The following 8 crystals that contain silver were calculated with r2SCAN, using the unnamed code. For each crystal the table shows the minimum optical phonon frequency, mean nearest-neighbour distance, effective hole mass and minimum direct gap.

```
crystal        structure  min. optical phonon at Γ (cm⁻¹)  mean nearest-neighbour distance (Å)  hole mass (mₑ)  minimum direct gap (eV)
AgPN2              I-42d                             97.2                                1.831           1.282                      3.1
LiAgB2S4             I-4                             86.4                                2.082           1.085                      2.8
LiTa2AgS6             R3                             47.8                                2.359           0.926                      1.2
LiCdAgSiS4           I-4                             47.6                                2.275           1.137                      2.4
TaAgS3               R3c                             38.1                                2.351           0.853                      1.2
ThCuAgS3            Cmcm                             23.4                                2.494           0.951                      2.1
RbAgSe      half-Heusler                             16.9                                3.125           0.451                      0.8
CdAgAuSiS4           I-4                            −36.6                                2.291           0.859                      1.1
```

Of all the crystals listed, AgPN2 has the highest minimum optical phonon frequency, at 97.2 cm⁻¹. The lowest value belongs to CdAgAuSiS4, at −36.6 cm⁻¹. Crystals with a higher minimum optical phonon frequency mostly have a larger minimum direct gap as well, though this is a tendency and not a strict rule. LiTa2AgS6 and ThCuAgS3 go against this trend. LiTa2AgS6 has the higher minimum optical phonon frequency of the two (47.8 cm⁻¹ against 23.4 cm⁻¹), yet its minimum direct gap (1.2 eV) is smaller than that of ThCuAgS3 (2.1 eV). When a negative frequency appears in the phonon table, it should not be taken literally. It marks an imaginary frequency, and that in turn means the structure is not stable as it stands.